## Elastic constant C11, elastic constant C33 and effective electron mass for a set of crystals of three elements

The following table gives calculated values of elastic constant C11, elastic constant C33 and effective electron mass for 19 crystals of three elements. All values were obtained with PBE in GPAW.

\begin{tabular}{lrrrr}
\hline
crystal & structure & C11 (GPa) & C33 (GPa) & electron mass (mₑ) \\
\hline
GaAlAs2 & P3m1 & 122 & 140 & 0.055 \\
GaAlAs2 & P-4m2 & 126 & 102 & 0.059 \\
Zn3CdTe4 & P3m1 & 68 & 82 & 0.074 \\
Al3SbAs2 & P3m1 & 112 & 122 & 0.093 \\
MgSnN2 & P-4m2 & 247 & 165 & 0.109 \\
Al3SbAs2 & I-4m2 & 114 & 92 & 0.110 \\
LiInS2 & P3m1 & 66 & 44 & 0.186 \\
Al2SbP & P-4m2 & 119 & 97 & 0.190 \\
LiGaS2 & P3m1 & 79 & 54 & 0.195 \\
CuInS2 & R-3m & 72 & 200 & 0.203 \\
Ga2BP3 & P3m1 & 164 & 225 & 0.247 \\
Mg4PCl5 & P-62m & 46 & 83 & 0.331 \\
LiCuCl2 & P3m1 & 51 & 55 & 0.353 \\
LiAlS2 & I-42d & 68 & 63 & 0.443 \\
HfSi5N8 & R-3m & 546 & 497 & 0.453 \\
Na3PSe4 & P-42\_1c & 35 & 33 & 0.551 \\
NaYF4 & R-3m & 119 & 61 & 0.571 \\
NaYS2 & R-3m & 105 & 66 & 0.571 \\
ZrGeO4 & I-4m2 & 291 & 246 & 0.626 \\
\hline
\end{tabular}

HfSi5N8 stands at the upper end of the range, with an elastic constant C33 of 497 GPa, and Na3PSe4 at the lower end, with 33 GPa. The elastic constant C11 and the elastic constant C33 rise together in most cases, though not in every pair of crystals. LiGaS2 departs from this tendency. Its elastic constant C11 is higher than that of Mg4PCl5 (79 GPa against 46 GPa), yet its elastic constant C33 is lower (54 GPa against 83 GPa).